**Values of substitution energy, change in volume per atom and distance to the site's neighbours in indium-doped crystals that contain tin**

The table lists the substitution energy, change in volume per atom and distance to the site's neighbours of 13 indium-doped crystals that contain tin. All values come from calculations with PBEsol in the unnamed plane-wave code.

| crystal | crystal structure | defect | substitution energy (eV) | change in volume (%) | mean distance to neighbours (Å) |
|---|---|---|---|---|---|
| IrSnSe | P2_1/c | In-doped, cell of 36 atoms | 0.816 | 0.1 | 2.725 |
| Si2SnO6 | C2 | In-doped, cell of 36 atoms | 2.418 | 1.3 | 2.024 |
| Ir5Sn7 | I4mm | In-doped, cell of 36 atoms | 0.430 | 0.0 | 2.772 |
| Cu2HgSnSe4 | I-42m | In-doped, cell of 40 atoms | -0.252 | -0.3 | 2.602 |
| MoSiSn | P3_212 | In-doped, cell of 27 atoms | 0.120 | 0.0 | 2.799 |
| Ge3Sn2 | Cm | In-doped, cell of 30 atoms | 0.444 | 1.3 | 2.676 |
| Cu2AgSn | Pmn2_1 | In-doped, cell of 32 atoms | -0.035 | -0.2 | 2.796 |
| Si2Ge3Sn5 | R3m | In-doped, cell of 30 atoms | 0.171 | -0.4 | 2.740 |
| Cd2Sn2Sb3P | C2 | In-doped, cell of 32 atoms | 0.105 | -0.4 | 2.745 |
| Si5Sn | P-3m1 | In-doped, cell of 36 atoms | 0.741 | 1.1 | 2.640 |
| AgSn2 | fluorite | In-doped, cell of 24 atoms | -0.056 | -0.3 | 2.888 |
| Ti2SnC | P6_3/mmc | In-doped, +1.6% biaxial strain in the (0001) plane, cell of 32 atoms | 0.201 | 0.3 | 3.073 |
| K2GeSnSb2 | P3m1 | In-doped, cell of 48 atoms | 0.592 | -0.1 | 2.897 |

No crystal here exceeds In-doped Si2SnO6 in substitution energy (2.418 eV), and none falls below In-doped Cu2HgSnSe4 (-0.252 eV). In most pairs of crystals, the one with the higher substitution energy also has the larger change in volume per atom.

Compared with In-doped Ge3Sn2, In-doped IrSnSe has a higher substitution energy (0.816 eV against 0.444 eV) and still a change in volume per atom that is smaller (0.1 % against 1.3 %). In-doped Si2Ge3Sn5 and In-doped Cu2AgSn also break the tendency. The substitution energy of In-doped Si2Ge3Sn5 is higher (0.171 eV against -0.035 eV), but its change in volume per atom is smaller, at -0.4 % against -0.2 %. Averaged over the 4 crystals that contain silicon, the substitution energy is 0.863 eV. The remaining crystals average 0.249 eV. Each defect is neutral, and its energy counts atoms as exchanged with the pure elements.